### Films that contain aluminium: minimum direct gap, surface energy and ionisation energy

For 9 films that contain aluminium, minimum direct gap, surface energy and ionisation energy were calculated with r2SCAN using the unnamed code. The results are tabulated below.

```
crystal           crystal structure    film  minimum direct gap (eV)  surface energy (J/m²)  ionisation energy (eV)
TiAlBi2O6(11-20)                R-3  11.1 Å                    1.597                   0.34                   4.752
GaAlN2(100)                   P-4m2  14.1 Å                    2.740                   2.26                   5.826
Al2Ga2AsP3(010)                  Cm   3.9 Å                    2.495                   0.73                   5.973
AlBN2(010)                   Pmc2_1   5.0 Å                    3.320                   1.76                   6.309
LiAlO2(11-20)                  R-3m   8.4 Å                    4.243                   2.29                   6.093
AlInO3(10-10)              P6_3/mmc   5.6 Å                    2.132                   1.02                   6.221
Al2GaAs2P(11-20)               P3m1   7.9 Å                    1.758                   0.84                   5.610
AlGaTeO6(100)               P-42_1m   4.6 Å                    2.627                   1.29                   8.410
AlGaAsN(11-20)                 P3m1   5.3 Å                    1.536                   0.42                   5.227
```

Of the crystals listed, LiAlO2(11-20) has the highest surface energy (2.29 J/m²) and TiAlBi2O6(11-20) the lowest surface energy (0.34 J/m²). The surface energy and the minimum direct gap largely follow each other: a higher surface energy usually comes with a larger minimum direct gap.

One exception is GaAlN2(100) compared with AlBN2(010): its surface energy is higher (2.26 J/m² against 1.76 J/m²), but its minimum direct gap is smaller (2.740 eV against 3.320 eV). With almost equal surface energy, 2.26 J/m² for GaAlN2(100) and 2.29 J/m² for LiAlO2(11-20), the two differ clearly in minimum direct gap: 2.740 eV against 4.243 eV. Averaged over the 3 crystals that contain arsenic, the surface energy is 0.66 J/m². For the rest it is 1.49 J/m².